Here 8 crystals of space group Pm are compared by their density of states near the Fermi level, density and formation energy, each value calculated with PBE as implemented in CP2K.

| crystal | DOS within 0.2 eV of the Fermi level (states/eV per atom) | density (g/cm³) | formation energy (eV/atom) |
|---|---|---|---|
| ZrTi2MoSi4 | 0.56 | 5.3 | -0.65 |
| Pd2Pt2Si3Ge | 0.26 | 10.0 | -0.55 |
| TiMoS5 | 0.60 | 3.1 | -0.45 |
| Al4NiPtRu2 | 0.56 | 8.0 | -0.43 |
| CoPd3Si2Ge2 | 0.30 | 8.0 | -0.40 |
| HfTiW2Si4 | 0.36 | 9.6 | -0.37 |
| GaIn3Ag3Sb | 0.38 | 7.5 | 0.04 |
| In3CoAg2Sn2 | 0.56 | 7.9 | 0.12 |

As a rule, though not without exceptions, a higher density of states near the Fermi level goes with a lower density in this table. Al4NiPtRu2 runs against this trend. Its density of states near the Fermi level is higher than that of GaIn3Ag3Sb (0.56 states/eV per atom against 0.38 states/eV per atom), yet its density is higher (8.0 g/cm³ against 7.5 g/cm³). Among the crystals, 3 contain titanium. Their mean density is 6.0 g/cm³, while that of the others is 8.3 g/cm³.